## Density of states near the Fermi level, mean nearest-neighbour distance and lattice parameter c for a set of crystals of the WC type that contain magnesium

For each of 6 crystals of the WC type that contain magnesium, the table lists the density of states near the Fermi level, mean nearest-neighbour distance and lattice parameter c. These are computed values, obtained with PBE as implemented in VASP.

```
crystal  DOS within 0.2 eV of the Fermi level (states/eV per atom)  mean nearest-neighbour distance (Å)  c (Å)
MgIn                                                           0.4                                 3.13   4.87
LiMg                                                           0.5                                 3.11   5.06
MgZr                                                           0.7                                 3.06   5.52
MgCd                                                           0.3                                 3.05   4.78
MgHf                                                           0.7                                 3.04   5.47
MgZn                                                           0.3                                 2.88   4.52
```

If one sorts the crystals by density of states near the Fermi level, the lattice parameter c mostly increases along with it: a higher density of states near the Fermi level tends to come with a larger lattice parameter c. The largest lattice parameter c in the table belongs to MgZr, at 5.52 Å. The smallest belongs to MgZn, at 4.52 Å.